A table of formation energy and band gap for crystals that contain cadmium

The formation energy and band gap in this table came from rSCAN calculations run in VASP, one for each of the 7 crystals that contain cadmium.

| crystal | structure | formation energy (eV/atom) | band gap (eV) |
|---|---|---|---|
| RbCdBr3 | P6_3/mmc | -1.52 | 3.39 |
| RbCdBr3 | P6_3mc | -1.52 | 3.39 |
| Mg2Cd2SeS3 | Amm2 | -1.19 | 2.14 |
| CdTe2 | Pa-3 | -0.30 | 0.69 |
| Ba4CdO5 | I4/m | -2.43 | 2.63 |
| ZnCd2F6 | P-3m1 | -2.49 | 3.53 |
| Na2Cd3Te4 | P-43m | -0.69 | 1.31 |

We saw band gap run against formation energy in the main, so that a higher formation energy usually went with a smaller band gap. RbCdBr3 (P6_3/mmc) and Ba4CdO5 were among the cases that broke the trend. With -1.52 eV/atom, RbCdBr3 (P6_3/mmc) had a formation energy that was higher than the -2.43 eV/atom of Ba4CdO5, and still its band gap of 3.39 eV was larger than the 2.63 eV of Ba4CdO5. Looking down the formation energy column, CdTe2 came out on top with -0.30 eV/atom, while ZnCd2F6 was at the other end with -2.49 eV/atom.